Calculations with PBE+SOC in GPAW 26.7.0 yield the band gaps of the 9 crystals that contain gallium in the table. The calculations start from structures relaxed earlier with PBEsol. Unlike the other columns, the mean atomic mass is fixed by the formula alone.

\begin{tabular}{lrr}
\hline
crystal & band gap (eV) & mean atomic mass (u) \\
\hline
Ga3SbP2 (I-4m2) & 0.381 & 65.5 \\
Ga3SbAs2 (P3m1) & 0.000 & 80.1 \\
GaN (wurtzite) & 2.051 & 41.9 \\
GaInAsP (P-4m2) & 0.381 & 72.6 \\
GaIn2P3 (I-4m2) & 0.836 & 65.4 \\
Ga2AsP (R3m) & 0.975 & 61.3 \\
GaInAsP (Pmm2) & 0.321 & 72.6 \\
GaInTe2 (P4/mmm) & 0.000 & 109.9 \\
AlGa2P3 (P3m1) & 1.568 & 43.2 \\
\hline
\end{tabular}

The mean band gap is 0.385 eV for the 4 crystals that contain indium and 0.995 eV for all others. A higher mean atomic mass mostly goes with a smaller band gap.